# Calculated volume per atom and maximum zone-centre phonon frequency without LO shift of crystals that contain mercury

The table collects calculated volume per atom and maximum zone-centre phonon frequency without LO shift for 16 crystals that contain mercury. The method was PET-MAD-S 1.6, and the program UPET 0.3.1. Unlike the other columns, the mean atomic mass was not calculated but taken from the formula.

| crystal | structure | volume per atom (Å³) | mean atomic mass (u) | max. phonon at Γ, no LO shift (cm⁻¹) |
|---|---|---|---|---|
| Zn2Cd2HgS5 | Cm | 22.98 | 71.65 | 316.0 |
| HgHF | half-Heusler | 13.40 | 73.53 | 234.2 |
| HgO2 | Pa-3 | 13.73 | 77.53 | 866.4 |
| Zn3Hg2SeS4 | Imm2 | 22.64 | 80.45 | 299.2 |
| Zn3Hg2Se2S3 | R3m | 23.29 | 85.14 | 329.6 |
| ZnHgSeS | P3m1 | 24.31 | 94.25 | 306.3 |
| Cd2HgSeS2 | I-4m2 | 26.77 | 94.75 | 263.7 |
| Sr4CdHgGe2 | R-3m | 30.09 | 101.09 | 122.9 |
| Hg2PH | R3m | 20.50 | 108.29 | 1182.8 |
| Zn2HgTe2Se | P3m1 | 28.82 | 110.92 | 191.9 |
| HgS | wurtzite | 26.16 | 116.33 | 278.3 |
| CdHgAsI | R3m | 33.81 | 128.71 | 206.3 |
| HgSe | wurtzite | 29.81 | 139.78 | 177.7 |
| Sr2HgPt | R3m | 36.44 | 142.73 | 134.6 |
| Hg8Te3Se3S2 | Pm | 30.90 | 143.03 | 235.3 |
| Hg4Te3S | P-4m2 | 33.02 | 152.15 | 202.7 |

- The highest maximum zone-centre phonon frequency without LO shift in the table belongs to Hg2PH, at 1182.8 cm⁻¹, and the lowest to Sr4CdHgGe2, at 122.9 cm⁻¹.
- On the whole, the maximum zone-centre phonon frequency without LO shift is lower where the volume per atom is larger, though the tendency is not without exceptions.
- The tendency has exceptions. One is Zn3Hg2Se2S3, which has a larger volume per atom than HgHF (23.29 Å³ against 13.40 Å³) but a maximum zone-centre phonon frequency without LO shift of 329.6 cm⁻¹, higher than the 234.2 cm⁻¹ of HgHF.